Band gap, electron affinity and ionisation energy of films with (110) faces

The table lists band gap, electron affinity and ionisation energy for 16 films with (110) faces. All values were calculated with PBEsol in SIESTA.

```
crystal,crystal structure,film,band gap (eV),electron affinity (eV),ionisation energy (eV)
TiO2(110),C2/m,7.1 Å,2.8,4.4,7.207
CsLi2Cl3(110),Cmcm,14.6 Å,5.5,1.2,6.704
Cs2PtBr6(110),Fm-3m,7.5 Å,1.5,4.6,6.102
CdS(110),zinc blende,12.5 Å,1.6,4.4,6.062
MgZnTe2(110),–,"11 Å, Te at the surface",2.3,3.2,5.522
HgS(110),zinc blende,4.2 Å,1.7,3.8,5.428
ZnTe(110),zinc blende,6.4 Å,1.6,3.7,5.256
InP(110),zinc blende,10.4 Å,1.0,4.0,5.069
Ga5As2P3(110),–,"10 Å, As at the surface",0.8,4.2,4.976
SiGe2Sn(110),I-42d,"4.1 Å, H-capped",2.0,2.9,4.901
Ga2SbAs(110),–,"9 Å, As at the surface",0.7,4.1,4.751
GeSn(110),zinc blende,"6.5 Å, H-capped",1.1,3.5,4.554
NaAgO(110),I4/mmm,19.9 Å,1.4,2.4,3.822
LuMg2ScGa2(110),–,"9 Å, Lu at the surface",0.2,3.3,3.507
Sc2In3N5(110),–,"8 Å, Sc at the surface",0.0,3.3,3.380
LiMgSb(110),half-Heusler,6.7 Å,0.2,2.6,2.792
```

Sorting by ionisation energy roughly sorts by band gap too. The crystals with a higher ionisation energy mostly show a larger band gap. Not every pair fits. For Cs2PtBr6(110), the ionisation energy is 6.102 eV, higher than the 4.901 eV of SiGe2Sn(110). Its band gap of 1.5 eV is smaller than the 2.0 eV of SiGe2Sn(110).

A mean band gap of 0.6 eV holds for the 3 crystals that contain gallium. The remaining ones average 1.7 eV. The band gap spans from 0.0 eV for Sc2In3N5(110) to 5.5 eV for CsLi2Cl3(110).